We calculated the densities of states near the Fermi level of 15 crystals that contain zinc using PBEsol as implemented in FLEUR, and the results are collected in the following table. Structural relaxation preceded these calculations and was done with r2SCAN. The column of mean atomic masses is derived from the formulas and is not a result of the calculations.

| crystal | structure | DOS within 0.2 eV of the Fermi level (states/eV per atom) | mean atomic mass (u) |
|---|---|---|---|
| Sr3ZnO | Pm-3m | 0.95 | 68.85 |
| ZnN | zinc blende | 0.76 | 39.69 |
| LaZnSi | P6_3/mmc | 0.73 | 77.46 |
| ZnPdO2 | R-3m | 0.68 | 50.95 |
| HgZnTe2 | R-3m | 0.60 | 130.29 |
| ZnPb3 | P6_3/mmc | 0.50 | 171.74 |
| ZnCdTe2 | P4/mmm | 0.50 | 108.25 |
| Mg2ZnTl | F-43m | 0.44 | 79.59 |
| Zn3Ni3Ge2 | Pmm2 | 0.39 | 64.68 |
| ZnAl6Hg | P4/mmm | 0.37 | 53.48 |
| MgZn2 | C2/c | 0.26 | 51.69 |
| SrZnSi | P6_3/mmc | 0.25 | 60.36 |
| SrZnCuGe2 | I-4m2 | 0.24 | 72.36 |
| Zn2PbN2 | P2/m | 0.21 | 73.19 |
| CaZn2Sb2 | P-3m1 | 0.04 | 82.87 |

Among the crystals in the table, Sr3ZnO has the highest density of states near the Fermi level (0.95 states/eV per atom), whereas CaZn2Sb2 has the lowest (0.04 states/eV per atom). In this set of crystals, knowing the density of states near the Fermi level gives little indication of the mean atomic mass.